## Crystals of space group R3 that contain oxygen compared by maximum atomic spin moment and band gap

This table gathers the maximum atomic spin moment and band gap of 9 crystals of space group R3 that contain oxygen, all computed at the r2SCAN level with Quantum ESPRESSO 7.5. Relaxation of the crystal structures preceded these calculations and was carried out with PBEsol.

| crystal | max. spin moment of an atom (μB) | band gap (eV) |
|---|---|---|
| MgTi2NiO6 | 1.611 | 2.436 |
| BaSrLaRuO6 | 1.656 | 1.355 |
| Ti2MnNiO6 | 4.014 | 1.166 |
| Li2TaOsO6 | 1.386 | 0.477 |
| ZrTiCoNiO6 | 2.588 | 0.000 |
| TiFe3O6 | 3.824 | 0.000 |
| Fe3NiO6 | 3.574 | 0.000 |
| TiAl3O6 | 0.699 | 0.000 |
| Ti2CoNiO6 | 2.559 | 0.000 |

No consistent connection between band gap and maximum atomic spin moment can be read from these values.